The density, formation energy and volume per atom in this table were calculated for 12 crystals that contain vanadium with PBE. The calculations were run in VASP 6.6.1.

\begin{tabular}{lrrrr}
\hline
crystal & structure & density (g/cm³) & formation energy (eV/atom) & volume per atom (Å³) \\
\hline
Ti3VCN3 & Amm2 & 5.4 & -1.393 & 9.49 \\
TiNbVN3 & P-6m2 & 6.6 & -1.216 & 9.82 \\
V4Mn3PbO12 & Im-3 & 6.1 & -1.977 & 10.49 \\
Ta2VC3 & Immm & 11.7 & -0.565 & 10.60 \\
Nb4VC2N3 & P-6m2 & 7.5 & -0.779 & 10.75 \\
V4ZnPbC2 & P-6m2 & 7.8 & -0.263 & 13.29 \\
V4Si3Ge & Pmmm & 5.6 & -0.252 & 13.39 \\
NbVMoSi6 & P2 & 5.5 & -0.488 & 13.72 \\
Ti2NbVSi8 & C222 & 4.6 & -0.530 & 13.95 \\
VMoS2 & P-3m1 & 6.3 & -0.612 & 13.96 \\
V2Pd2Si3Ge & Pm & 6.6 & -0.350 & 14.89 \\
TiVGe2 & Pmm2 & 6.6 & -0.294 & 15.40 \\
\hline
\end{tabular}

At 15.40 Å³, the volume per atom of TiVGe2 is the largest listed here. The smallest value, 9.49 Å³, is that of Ti3VCN3. Crystals with a larger volume per atom mostly also have a higher formation energy. For VMoS2 (volume per atom 13.96 Å³, formation energy −0.612 eV/atom) and V4ZnPbC2 (volume per atom 13.29 Å³, formation energy −0.263 eV/atom), the tendency fails: the larger volume per atom belongs to VMoS2, yet its formation energy is lower. With volumes per atom of 10.49 Å³ and 10.60 Å³, V4Mn3PbO12 and Ta2VC3 are almost alike in this respect, yet their formation energies of −1.977 eV/atom and −0.565 eV/atom are clearly apart. For the 3 crystals in the table that contain nitrogen, the mean volume per atom comes to 10.02 Å³. The remaining crystals have a mean of 13.30 Å³.

Some of the crystals here exist only on paper, and calculations of this kind cannot show whether all of them can be made.